# The maximum atomic spin moments of crystals that contain oxygen from calculations

Below, the table shows the maximum atomic spin moments of 9 crystals that contain oxygen, as we calculate them with r2SCAN in VASP 6.6.1. The calculations use crystal structures that we relax beforehand with PBEsol. We do not calculate the mean atomic mass. We take it from the formula of each crystal.

| crystal | max. spin moment of an atom (μB) | mean atomic mass (u) |
|---|---|---|
| Hf2TiWO8 (Pm) | 0.869 | 59.7 |
| TaNbV2O8 (Pmm2) | 1.689 | 42.0 |
| Ba2PrSbO6 (Fm-3m) | 1.798 | 63.3 |
| LaFe2BiO6 (R32) | 3.747 | 55.6 |
| Ba6VSiO10 (I-42m) | 0.887 | 59.1 |
| ZrRuSnPbO6 (Imm2) | 1.444 | 61.4 |
| FeSnPb2O6 (P4/mmm) | 3.365 | 68.5 |
| NaLiTa3MnO8 (R3m) | 4.281 | 54.0 |
| La2TiGaO6 (P4/mmm) | 0.492 | 49.1 |

We find no clear connection between the mean atomic mass and the maximum atomic spin moment of these crystals. NaLiTa3MnO8 has the largest maximum atomic spin moment in the table (4.281 μB), and La2TiGaO6 has the smallest maximum atomic spin moment (0.492 μB).